## Films that contain carbon and their computed minimum direct gap, mean nearest-neighbour distance and ionisation energy

These are my PBEsol results from the unnamed code for 10 films that contain carbon, listing the minimum direct gap, mean nearest-neighbour distance and ionisation energy of each.

```
crystal         crystal structure    film  minimum direct gap (eV)  mean nearest-neighbour distance (Å)  ionisation energy (eV)
CsCN(010)                    Amm2  14.4 Å                     4.60                                1.853                    5.70
KSrCO3F(11-20)              P-6m2   7.8 Å                     3.65                                1.823                    5.47
ZnCN2(110)                  I-42d   9.3 Å                     3.61                                1.396                    6.18
MgCN2(11-20)             P6_3/mmc   8.1 Å                     3.16                                1.449                    5.16
CaC2(001)                  I4/mmm   9.5 Å                     1.56                                1.681                    6.07
Si6GeC(11-20)                 R3m   3.7 Å                     0.78                                2.109                    5.01
Mg2C(110)            antifluorite  15.3 Å                     0.64                                2.305                    4.03
GeSn2C(100)                Pmn2_1   7.8 Å                     0.53                                2.266                    4.47
K2PtC2(11-20)               P-3m1   7.6 Å                     0.34                                2.022                    2.70
GeSn3C2(11-20)               P3m1   7.5 Å                     0.29                                2.227                    4.45
```

Mg2C(110) has the largest mean nearest-neighbour distance in the table at 2.305 Å, and ZnCN2(110) has the smallest mean nearest-neighbour distance at 1.396 Å. In general, the mean nearest-neighbour distance goes down as the ionisation energy goes up. Where the ionisation energy is higher, the mean nearest-neighbour distance tends to be smaller. It doesn't hold for every pair. For GeSn2C(100) I get an ionisation energy of 4.47 eV and a mean nearest-neighbour distance of 2.266 Å, for K2PtC2(11-20) an ionisation energy of 2.70 eV and a mean nearest-neighbour distance of 2.022 Å, so GeSn2C(100) has the higher ionisation energy but its mean nearest-neighbour distance is larger.